**Density of states near the Fermi level, volume per atom and density of crystals of space group I-4m2 that contain silver**

For 6 crystals of space group I-4m2 that contain silver, the density of states near the Fermi level, volume per atom and density were calculated with r2SCAN using VASP 6.6.1. The values are given below. Unlike the other columns, the mean atomic mass is taken from the formula rather than from the calculations.

| crystal | DOS within 0.2 eV of the Fermi level (states/eV per atom) | mean atomic mass (u) | volume per atom (Å³) | density (g/cm³) |
|---|---|---|---|---|
| NiCu2Ag | 0.446 | 73 | 12.6 | 9.6 |
| SmGa3Ag | 0.866 | 93 | 20.1 | 7.7 |
| SrMnAgAs2 | 0.257 | 80 | 22.2 | 6.0 |
| TlAgS2 | 0.748 | 94 | 22.4 | 7.0 |
| TlAgSe2 | 0.621 | 118 | 25.3 | 7.7 |
| TlAgTe2 | 0.362 | 142 | 30.0 | 7.9 |

Of all entries, TlAgTe2 has the largest volume per atom, at 30.0 Å³, while NiCu2Ag has the smallest volume per atom, at 12.6 Å³. On the whole, mean atomic mass increases along with volume per atom: where the volume per atom is larger, the mean atomic mass is usually higher too. An exception is found for SrMnAgAs2 and SmGa3Ag: SrMnAgAs2 has the larger volume per atom of the two (22.2 Å³ against 20.1 Å³), yet its mean atomic mass is lower (80 u against 93 u). Averaged over the 3 crystals that contain thallium, the volume per atom comes to 25.9 Å³, while the other crystals give a mean of 18.3 Å³.